Using MACE with MACE-MPA-0, I calculated the formation energy, volume per atom and elastic constant C12 of 9 crystals of four elements, as listed below.

```
crystal      structure  formation energy (eV/atom)  volume per atom (Å³)  C12 (GPa)
HfTiMoN3          I4mm                     −1.2988                10.716     253.50
AlCuSn2O6           R3                     −1.7801                11.309     151.79
Hf8B3NO4          R-3m                     −1.8198                12.699     114.23
Ti3Co3Si2Ge        P-6                     −0.7334                13.229     121.80
Sr2NbAuO6        Fm-3m                     −2.1709                14.121     269.62
V2MnCoBi2          R3m                      0.3162                17.842      91.58
MgGeAsN           P3m1                     −0.4044                18.206      65.83
Ga2AgAsSe2       I-4m2                     −0.4016                25.258      23.62
HfSn3Se4S4        R-3m                     −0.6175                26.016      18.99
```

The elastic constant C12 ranged from 18.99 GPa for HfSn3Se4S4 up to 269.62 GPa for Sr2NbAuO6. The volume per atom and the elastic constant C12 tended to move in opposite directions: where the volume per atom was larger, the elastic constant C12 was mostly lower.

This did not hold for Sr2NbAuO6 compared with AlCuSn2O6. With a larger volume per atom of 14.121 Å³ against 11.309 Å³, Sr2NbAuO6 still had a higher elastic constant C12, 269.62 GPa against 151.79 GPa. I split the table into the 3 crystals that contain oxygen and the remainder. The mean elastic constant C12 was 178.55 GPa for the first group and 95.89 GPa for the second.